Crystals that contain tantalum: elastic constant C13 and Poisson's ratio

The table lists the elastic constant C13 and Poisson's ratio of 14 crystals that contain tantalum, as calculated with EAM in LAMMPS.

```
crystal           C13 (GPa)  Poisson's ratio
Ta3W4 (R3)              171             0.31
Ta7Ni6 (R-3m)            97             0.38
TaNi3 (I4/mmm)          170             0.33
TaW2 (I4/mmm)           193             0.30
Ta8Co (I4/mmm)          154             0.35
Ta2Ag (I4/mcm)          160             0.38
Ta2Mo5 (I4/mmm)         175             0.31
TaW6Mo (R-3m)           190             0.29
Ta2W2Mo (I4mm)          182             0.31
TaCu5 (P6_322)           77             0.34
Ta8W (I4/mmm)           165             0.34
TaW5Mo2 (I4/mmm)        191             0.29
Ta8Pt (I4/mmm)          161             0.35
Ta5Mo3 (R32)            175             0.33
```

Where the elastic constant C13 is higher, the Poisson's ratio is, as a rule, lower. Against this trend, the Poisson's ratio of Ta2Ag (0.38) is higher than that of TaCu5 (0.34), even though the elastic constant C13 of Ta2Ag (160 GPa) is higher than that of TaCu5 (77 GPa).